For this report I calculated the defect formation energy, maximum shift of a host atom, outward shift of the neighbours and density of states near the Fermi level of 11 point defects in crystals that contain silver, using PBE in the unnamed code, and the results are gathered in the table below.

| crystal | crystal structure | defect | defect formation energy (eV) | max. shift of a host atom (Å) | mean outward shift of neighbours (Å) | DOS within 0.4 eV of the Fermi level (states/eV per atom) |
|---|---|---|---|---|---|---|
| TiZn3AgP4 | P-43m | Ti vacancy, cell of 35 atoms | 4.413 | 0.116 | -0.100 | 0.532 |
| Ag2O | CdI2 type | Ag vacancy, cell of 26 atoms | 1.256 | 0.159 | 0.157 | 0.618 |
| CuAg2Mo2 | I4mm | Cu vacancy, cell of 24 atoms | 1.224 | 0.074 | -0.022 | 0.739 |
| CuAg5Sn2 | Pmm2 | Sn vacancy (site 1 of 2), cell of 31 atoms | 1.108 | 0.123 | -0.046 | 0.304 |
| AgO | P4_2/mmc | Ag vacancy, cell of 31 atoms | 0.839 | 0.250 | 0.241 | 0.483 |
| AlAg | Pmmn | Ag vacancy, −1.2% biaxial strain in the (010) plane, cell of 31 atoms | 0.665 | 0.109 | -0.059 | 0.284 |
| Al2CuAg | P2/m | Cu vacancy, cell of 31 atoms | 0.648 | 0.117 | 0.016 | 0.355 |
| LiAg | P3m1 | Li vacancy (site 1 of 2), cell of 35 atoms | 0.516 | 0.062 | -0.025 | 0.322 |
| AgAu7 | Fm-3m | Au vacancy (next to 2 Ag and 10 Au), cell of 31 atoms | 0.470 | 0.070 | -0.051 | 0.281 |
| Ag6SnSb | Pmm2 | Ag vacancy (site 1 of 4), cell of 31 atoms | 0.232 | 0.084 | -0.036 | 0.288 |
| Li2In2Ag | R3m | Li-on-In antisite (next to 4 Ag, 3 In and 7 Li), cell of 35 atoms | -0.363 | 0.457 | -0.086 | 0.251 |

The defect formation energy and the maximum shift of a host atom do not appear to be related in any obvious way here. The maximum shift of a host atom is largest for the Li-on-In antisite in Li2In2Ag, at 0.457 Å, and smallest for the Li vacancy in LiAg, at 0.062 Å. All defects considered here are neutral, and the energies refer to exchanging atoms with the pure elements.